### Calculated maximum zone-centre phonon frequency without LO shift, volume per atom, formation energy and shear modulus of crystals that contain ruthenium

Calculations with MACE-MPA-0 in MACE were carried out for 12 crystals that contain ruthenium, and the resulting maximum zone-centre phonon frequency without LO shift, volume per atom, formation energy and shear modulus are tabulated below.

```
crystal              max. phonon at Γ, no LO shift (cm⁻¹)  volume per atom (Å³)  formation energy (eV/atom)  shear modulus (GPa)
KLaRu2O6 (Amm2)                                       580                 12.66                      -1.797                 61.8
Al3NiRhRu (P4mm)                                      345                 13.09                      -0.824                104.0
La2Fe3Ru3Si4 (P2/m)                                   363                 16.14                      -0.549                 57.9
Ni4Ru4Si5Ge3 (Pm)                                     368                 13.58                      -0.444                 81.4
CoNiRuSi6 (P3m1)                                      358                 13.82                      -0.390                 33.6
CoPtRu2Si8 (P4mm)                                     358                 14.78                      -0.384                 32.3
Ru5Si2Ge (P2/m)                                       356                 13.45                      -0.355                102.5
Ru2SiSn (P2_1)                                        355                 15.46                      -0.301                 79.7
TiPdRuSi6 (P3m1)                                      349                 15.78                      -0.258                 24.7
Fe3RuW2 (Ama2)                                        319                 12.85                       0.033                 98.9
PtRu5 (P-3m1)                                         204                 14.30                       0.088                184.9
CoNi2PtRu4 (P4/mmm)                                   231                 13.06                       0.151                127.7
```

- On the whole, a higher maximum zone-centre phonon frequency without LO shift is accompanied by a lower formation energy, though some exceptions occur.
- An exception to this is found in CoPtRu2Si8 and Al3NiRhRu. The maximum zone-centre phonon frequency without LO shift of CoPtRu2Si8 is higher (358 cm⁻¹ against 345 cm⁻¹), yet its formation energy is higher, at -0.384 eV/atom compared with -0.824 eV/atom.
- Of the crystals listed, KLaRu2O6 has the highest maximum zone-centre phonon frequency without LO shift (580 cm⁻¹), while PtRu5 has the lowest maximum zone-centre phonon frequency without LO shift (204 cm⁻¹).
- The 3 crystals that contain platinum have a mean maximum zone-centre phonon frequency without LO shift of 264 cm⁻¹, whereas the mean for the others is 377 cm⁻¹.

These calculations say nothing about whether each crystal can be made. Some of the crystals considered exist only on paper.